Calculated formation energy and maximum zone-centre phonon frequency without LO shift of crystals that contain tin

Below are the formation energy and maximum zone-centre phonon frequency without LO shift of 12 crystals that contain tin. These were computed, not measured. We used PET-OMAD-S as run in UPET.

| crystal | structure | formation energy (eV/atom) | max. phonon at Γ, no LO shift (cm⁻¹) |
|---|---|---|---|
| GeSn2C | Pmm2 | 0.5843 | 622 |
| GeSn2C2 | R3m | 0.5636 | 766 |
| AlInSn4N2 | P-6m2 | 0.2678 | 214 |
| Zn4SnTe4Se | R3m | -0.2088 | 188 |
| Si5Sn3 | R3m | 0.1304 | 457 |
| MgCdAgSn | F-43m | -0.0205 | 168 |
| CuAuSn2 | R3 | -0.1321 | 213 |
| Cd2SnS3 | P-3m1 | -0.5147 | 243 |
| Ta6SnPb | Pm-3 | 0.0779 | 205 |
| SiGe2Sn | P3m1 | 0.0746 | 351 |
| MgAgAuSn | F-43m | -0.2283 | 186 |
| ZnSn4Te5 | I4/mmm | -0.2472 | 134 |

A higher maximum zone-centre phonon frequency without LO shift generally went with a higher formation energy. This was a tendency, not a strict rule. An exception appeared with Cd2SnS3. Its maximum zone-centre phonon frequency without LO shift of 243 cm⁻¹ exceeded the 168 cm⁻¹ of MgCdAgSn. Its formation energy of -0.5147 eV/atom was nonetheless lower than that of MgCdAgSn, which was -0.0205 eV/atom.

The highest formation energy belonged to GeSn2C. It came to 0.5843 eV/atom. The lowest belonged to Cd2SnS3, at -0.5147 eV/atom. The 3 crystals that contain germanium had a mean formation energy of 0.4075 eV/atom. The others averaged -0.0973 eV/atom. Not all of these crystals are known to be makeable. Some exist only as calculations.